Covered here: 8 films that contain nickel, each with its maximum atomic spin moment and work function as calculated by LDA in SIESTA 5.4.2.

| crystal | crystal structure | film | max. spin moment of an atom (μB) | work function (eV) |
|---|---|---|---|---|
| Ni3Pt2(100) | – | 8 Å, Pt at the surface | 0.8 | 5.540 |
| Ni3PdPt(100) | – | 8 Å, Pd at the surface | 0.8 | 5.204 |
| NiPd(10-10) | R-3m | 3.8 Å | 0.9 | 5.154 |
| Co3Ni2(0001) | – | 10 Å, Ni at the surface | 1.6 | 4.977 |
| FeNiPd(010) | Imm2 | 5.3 Å | 3.1 | 4.618 |
| Fe2NiRu(110) | – | 8 Å, Ni at the surface | 3.0 | 4.493 |
| MnNiSb(110) | half-Heusler | 8.2 Å | 3.9 | 4.385 |
| FeNi(100) | Pmmn | 5.0 Å | 2.9 | 4.079 |

Values of work function range from 4.079 eV for FeNi(100) up to 5.540 eV for Ni3Pt2(100). Crystals with a larger work function mostly have a smaller maximum atomic spin moment, though there are exceptions. FeNiPd(010) and FeNi(100) run against this tendency: FeNiPd(010) has the larger work function of the two (4.618 eV against 4.079 eV), yet its maximum atomic spin moment is larger (3.1 μB against 2.9 μB). Averaged over the 3 crystals that contain iron, the work function is 4.397 eV. For the rest, it is 5.052 eV.